Calculated degree of spin polarisation near the Fermi level and net spin moment per atom for 12 crystals that contain manganese are tabulated here. Method: RPBE, program: GPAW. Geometries come from an earlier relaxation with PBE. Only the mean atomic mass is not computed here. It is derived from the formula.

```
crystal             degree of spin polarisation (%)  mean atomic mass (u)  net moment per atom (μB)
LaMnSi2 (Cmcm)                                   18                 62.50                       0.5
MnSb4 (C2/m)                                     21                108.40                       0.5
Mn3SnC (Pm-3m)                                   34                 59.11                       0.7
Mn3AlC (Pm-3m)                                   42                 40.76                       0.8
MnNi2Sn (Heusler)                                26                 72.76                       1.0
MnGaNi2 (Heusler)                                34                 60.51                       1.0
MnNi3 (Cu3Au type)                                6                 57.75                       1.2
MnCo2Si (Heusler)                               100                 50.22                       1.2
Mn3ZnC (Pm-3m)                                   38                 48.44                       1.4
MnSb (NiAs type)                                  3                 88.35                       1.6
MnFeNi2 (I-4m2)                                  29                 57.04                       1.8
MnFeNi2 (Pmmm)                                   48                 57.04                       1.9
```

MnCo2Si has the highest degree of spin polarisation near the Fermi level (100 %), MnSb the lowest (3 %). In most cases a higher mean atomic mass comes with a lower degree of spin polarisation near the Fermi level.

MnNi2Sn and MnNi3 run against this: MnNi2Sn has the higher mean atomic mass (72.76 u against 57.75 u), yet its degree of spin polarisation near the Fermi level is higher, 26 % against 6 %. MnCo2Si against Mn3AlC breaks the tendency too. The mean atomic mass of MnCo2Si is higher (50.22 u vs. 40.76 u), but its degree of spin polarisation near the Fermi level, 100 %, is higher than the 42 % of Mn3AlC. MnNi3 (mean atomic mass 57.75 u, degree of spin polarisation near the Fermi level 6 %) and MnFeNi2 (Pmmm) (mean atomic mass 57.04 u, degree of spin polarisation near the Fermi level 48 %) match in mean atomic mass but not in degree of spin polarisation near the Fermi level.